### Table of effective hole mass and minimum direct gap for crystals of space group C2

The table covers 13 crystals of space group C2. Its columns give the effective hole mass and minimum direct gap. Every value comes from a calculation with mBJ in VASP. All structures had first been relaxed with r2SCAN.

```
crystal        hole mass (mₑ)  minimum direct gap (eV)
Si2CO6                   3.27                    8.877
Li4GeCO6                 2.71                    6.860
Y2TaNbO8                 2.21                    4.718
Nb2Pb3O8                 1.32                    4.201
WSnO5                    4.34                    3.477
Cu2B2SeS3                0.85                    2.147
Al2Cu2TeS3               0.81                    1.894
Li3Cu5O4                 1.44                    1.576
AlGaCu2Te2Se2            0.41                    1.211
Ta3NbN4                  0.22                    1.003
Mg3Zn3In4N8              0.52                    0.937
Cu5Ag3O4                 0.84                    0.758
Cu5Au3O4                 0.84                    0.451
```

Crystals with a larger minimum direct gap mostly have a larger effective hole mass as well. AlGaCu2Te2Se2 and Cu5Au3O4 break the tendency. With 1.211 eV, the minimum direct gap of AlGaCu2Te2Se2 is larger than the 0.451 eV of Cu5Au3O4. Its effective hole mass, 0.41 mₑ, is smaller than the 0.84 mₑ of Cu5Au3O4. Li4GeCO6 and WSnO5 form another exception. Li4GeCO6 has the larger minimum direct gap, 6.860 eV against 3.477 eV. Its effective hole mass is nonetheless smaller, 2.71 mₑ against 4.34 mₑ. The minimum direct gap ranges from 0.451 eV for Cu5Au3O4 to 8.877 eV for Si2CO6.